Calculated gap between filled and empty levels and maximum atomic spin moment, point defects in crystals that contain oxygen

The table lists the gap between filled and empty levels and maximum atomic spin moment of 11 point defects in crystals that contain oxygen. All values were calculated with PBE in SIESTA. All crystal structures came from an earlier relaxation with LDA.

<table>
<tr><th>crystal</th><th>crystal structure</th><th>defect</th><th>gap between filled and empty levels (eV)</th><th>max. spin moment of an atom (μB)</th></tr>
<tr><td>GePbO4</td><td>Pmn2_1</td><td>Pb vacancy, cell of 23 atoms</td><td>0.00</td><td>0.7</td></tr>
<tr><td>Ba2CaWO6</td><td>I4/m</td><td>Ba vacancy, cell of 29 atoms</td><td>0.00</td><td>0.3</td></tr>
<tr><td>Al2CoO4</td><td>spinel</td><td>Co vacancy, cell of 27 atoms</td><td>0.00</td><td>2.9</td></tr>
<tr><td>Al2O3</td><td>R-3</td><td>Sn-doped, cell of 40 atoms</td><td>0.00</td><td>0.3</td></tr>
<tr><td>ScZnInO4</td><td>R3m</td><td>Sc vacancy, cell of 27 atoms</td><td>0.00</td><td>0.5</td></tr>
<tr><td>CrClO</td><td>–</td><td>12.5% Se, sheet</td><td>0.14</td><td>2.8</td></tr>
<tr><td>ZrO2</td><td>P4_2/nmc</td><td>P-doped, cell of 24 atoms</td><td>0.24</td><td>0.4</td></tr>
<tr><td>NbBO4</td><td>I4_1/amd</td><td>W-doped, cell of 36 atoms</td><td>0.33</td><td>0.6</td></tr>
<tr><td>K2TaNbO6</td><td>P4/mmm</td><td>O interstitial, cell of 31 atoms</td><td>0.35</td><td>1.3</td></tr>
<tr><td>LaYTa2O8</td><td>P2</td><td>W-doped, cell of 24 atoms</td><td>0.37</td><td>0.6</td></tr>
<tr><td>Hf2SiSnO8</td><td>I-4m2</td><td>Bi-doped, cell of 48 atoms</td><td>0.40</td><td>0.2</td></tr>
</table>

Across these crystals, the maximum atomic spin moment and the gap between filled and empty levels varied without any clear relation to each other.